## Mean nearest-neighbour distance and work function of films with (10-10) faces that contain tungsten

The following table gives the mean nearest-neighbour distance and work function of 9 films with (10-10) faces that contain tungsten. The values are results of PBE calculations carried out in Quantum ESPRESSO 7.5.

| crystal | crystal structure | film | mean nearest-neighbour distance (Å) | work function (eV) |
|---|---|---|---|---|
| WN(10-10) | wurtzite | 10.1 Å | 1.9931 | 4.83 |
| WAs(10-10) | wurtzite | 5.2 Å | 2.5335 | 4.73 |
| WMoC2(10-10) | P-3m1 | 10.1 Å | 2.1543 | 4.57 |
| W2MoN3(10-10) | P-62m | 4.3 Å | 2.0980 | 4.48 |
| TaW2(10-10) | P-3m1 | 15.8 Å | 2.6948 | 4.19 |
| Nb3WC2(10-10) | – | 11 Å, W at the surface | 2.1486 | 4.06 |
| Zr2WN3(10-10) | – | 8 Å, W at the surface | 2.1863 | 4.06 |
| TaW2N3(10-10) | P-62c | 4.3 Å | 2.1215 | 4.03 |
| TiWN2(10-10) | P-3m1 | 9.9 Å | 2.0549 | 3.78 |

As far as this table goes, the work function does not follow the mean nearest-neighbour distance in any clear way. Of the crystals in the table, WN(10-10) has the largest work function, at 4.83 eV, and TiWN2(10-10) the smallest, at 3.78 eV.